For 6 crystals with the cubic Laves structure that contain nickel, the table gives density and volume per atom. The values come from r2SCAN calculations run in the unnamed code. Only the mean atomic mass is not calculated. It is fixed by the formula.

| crystal | density (g/cm³) | mean atomic mass (u) | volume per atom (Å³) |
|---|---|---|---|
| HfNi2 | 12.2 | 98.6 | 13.478 |
| LuNi2 | 11.3 | 97.5 | 14.310 |
| LaNi2 | 8.7 | 85.4 | 16.285 |
| YNi2 | 7.6 | 68.8 | 15.048 |
| ScNi2 | 6.7 | 54.1 | 13.378 |
| CaNi2 | 5.8 | 52.5 | 15.012 |

The largest volume per atom in the table belongs to LaNi2, at 16.285 Å³, and the smallest to ScNi2, at 13.378 Å³. The volume per atom and the density of these crystals vary independently, as far as the table shows. Dividing the mean atomic mass in u by the volume per atom in Å³ and multiplying by 1.6605 gives the density in g/cm³. In ScNi2 13.378 Å³, YNi2 15.048 Å³, LaNi2 16.285 Å³, only one element changes, going down a group, and the volume per atom increases every time. Similar volumes per atom (13.478 Å³ for HfNi2, 13.378 Å³ for ScNi2) do not bring similar densities here: 12.2 g/cm³ against 6.7 g/cm³.